### Point defects in crystals that contain oxygen: gap between filled and empty levels and maximum atomic spin moment

For 10 point defects in crystals that contain oxygen, gap between filled and empty levels and maximum atomic spin moment were computed at the r2SCAN0 level using the unnamed code and are summarized in the table. Geometries were taken from a preceding PBE relaxation.

| crystal | crystal structure | defect | gap between filled and empty levels (eV) | max. spin moment of an atom (μB) |
|---|---|---|---|---|
| Sc2P3H3O9 | P6_3/m | H vacancy, cell of 33 atoms | 4.605 | 0.106 |
| Ti2N2O | Cmc2_1 | N interstitial, cell of 31 atoms | 2.654 | 0.189 |
| SiO2 | C2 | Al-doped, cell of 24 atoms | 1.154 | 0.205 |
| ScGaCu2O4 | P-3m1 | Ga vacancy, cell of 31 atoms | 0.000 | 0.315 |
| KBrO3 | R3m | Br interstitial, cell of 46 atoms | 3.439 | 0.482 |
| Li2PdO2 | Immm | 10% N | 3.362 | 0.555 |
| Al2O3 | Pbcn | Al vacancy, cell of 39 atoms | 1.026 | 0.677 |
| LiCrO2 | C2/m | N-doped, cell of 32 atoms | 3.043 | 2.477 |
| CaCrO4 | I4_1/amd | Cr-on-Ca antisite, cell of 36 atoms | 2.105 | 2.849 |
| AlFe2BiO6 | R3 | Al vacancy, cell of 39 atoms | 1.581 | 4.041 |

Among the listed crystals, gap between filled and empty levels is largest for the H vacancy in Sc2P3H3O9 (4.605 eV) and smallest for the Ga vacancy in ScGaCu2O4 (0.000 eV). Gap between filled and empty levels and maximum atomic spin moment show no systematic correlation here.